This table lists the maximum gap near the Fermi level, maximum shift of a host atom and outward shift of the neighbours of 11 magnesium vacancies in crystals that contain sulfur. All values were calculated with r2SCAN in VASP 6.6.1.

```
crystal       crystal structure                                               defect  max. gap near the Fermi level (eV)  max. shift of a host atom (Å)  mean outward shift of neighbours (Å)
MgSc2S4                  spinel                         Mg vacancy, cell of 27 atoms                               2.070                           0.04                                 0.035
Mg5ZnS6                    C2/m           Mg vacancy (site 2 of 3), cell of 23 atoms                               2.362                           0.09                                 0.059
MgCdS2                     P3m1                         Mg vacancy, cell of 35 atoms                               2.375                           0.13                                 0.066
MgAl2S4                  spinel                         Mg vacancy, cell of 27 atoms                               2.111                           0.10                                 0.067
MgS                   rock salt                         Mg vacancy, cell of 31 atoms                               3.373                           0.07                                 0.067
Mg2ZnCdS4                   R3m           Mg vacancy (site 2 of 2), cell of 31 atoms                               2.230                           0.10                                 0.075
Mg4CdS5                     R3m           Mg vacancy (site 2 of 4), cell of 29 atoms                               2.866                           0.11                                 0.093
Mg2SeS                      R3m  Mg vacancy (next to 1 S and 3 Se), cell of 31 atoms                               2.423                           0.27                                 0.168
MgSn2Se2S                 P-3m1                         Mg vacancy, cell of 23 atoms                               0.349                           0.31                                 0.172
Mg4ZnHgSe2S4                 Cm           Mg vacancy (site 3 of 4), cell of 23 atoms                               1.393                           0.84                                 0.259
Mg3ZnS3O                   Amm2           Mg vacancy (next to 2 O), cell of 31 atoms                               3.035                           0.50                                 0.475
```

The maximum gap near the Fermi level ranges from 0.349 eV for the Mg vacancy in MgSn2Se2S to 3.373 eV for the Mg vacancy in MgS. Within this set, there is no clear link between maximum shift of a host atom and maximum gap near the Fermi level. Averaging the maximum gap near the Fermi level over the 3 crystals that contain selenium gives 1.388 eV. The same average over the other crystals gives 2.553 eV.